**Summary of computed elastic constant C11, Young's modulus, volume per atom and Debye temperature for crystals that contain phosphorus**

The table lists the elastic constant C11, Young's modulus, volume per atom and Debye temperature of 9 crystals that contain phosphorus, calculated with PET-MAD-S 1.6 in UPET.

```json
[
  {"crystal": "GaPO4 (I-4)", "C11 (GPa)": 59, "Young's modulus (GPa)": 48.42, "volume per atom (Å³)": 14.81, "elastic Debye temperature (K)": 343.6},
  {"crystal": "Al2BAsP2 (P3m1)", "C11 (GPa)": 173, "Young's modulus (GPa)": 148.81, "volume per atom (Å³)": 18.32, "elastic Debye temperature (K)": 556.8},
  {"crystal": "SrPd2AsP (I4mm)", "C11 (GPa)": 139, "Young's modulus (GPa)": 101.76, "volume per atom (Å³)": 18.81, "elastic Debye temperature (K)": 292.2},
  {"crystal": "Ca2Cu2AsP (P-6m2)", "C11 (GPa)": 165, "Young's modulus (GPa)": 119.37, "volume per atom (Å³)": 19.07, "elastic Debye temperature (K)": 405.5},
  {"crystal": "NaMgP (P4/nmm)", "C11 (GPa)": 92, "Young's modulus (GPa)": 86.29, "volume per atom (Å³)": 21.23, "elastic Debye temperature (K)": 505.2},
  {"crystal": "MgSiAsP (R3m)", "C11 (GPa)": 83, "Young's modulus (GPa)": 60.54, "volume per atom (Å³)": 22.59, "elastic Debye temperature (K)": 330.9},
  {"crystal": "Y3InP4 (Pm-3m)", "C11 (GPa)": 181, "Young's modulus (GPa)": 111.24, "volume per atom (Å³)": 22.73, "elastic Debye temperature (K)": 361.2},
  {"crystal": "Ga4SbAs2P (R3m)", "C11 (GPa)": 119, "Young's modulus (GPa)": 98.02, "volume per atom (Å³)": 23.60, "elastic Debye temperature (K)": 320.2},
  {"crystal": "La3AlP (Pm-3m)", "C11 (GPa)": 130, "Young's modulus (GPa)": 66.70, "volume per atom (Å³)": 34.10, "elastic Debye temperature (K)": 244.0}
]
```

Among these crystals, the elastic constant C11 reached its maximum of 181 GPa for Y3InP4 and its minimum of 59 GPa for GaPO4. The elastic constant C11 tended to be higher where the Young's modulus was higher, with some exceptions. Compared with Y3InP4, Al2BAsP2 had a higher Young's modulus (148.81 GPa against 111.24 GPa) but a lower elastic constant C11 (173 GPa against 181 GPa), contrary to the trend.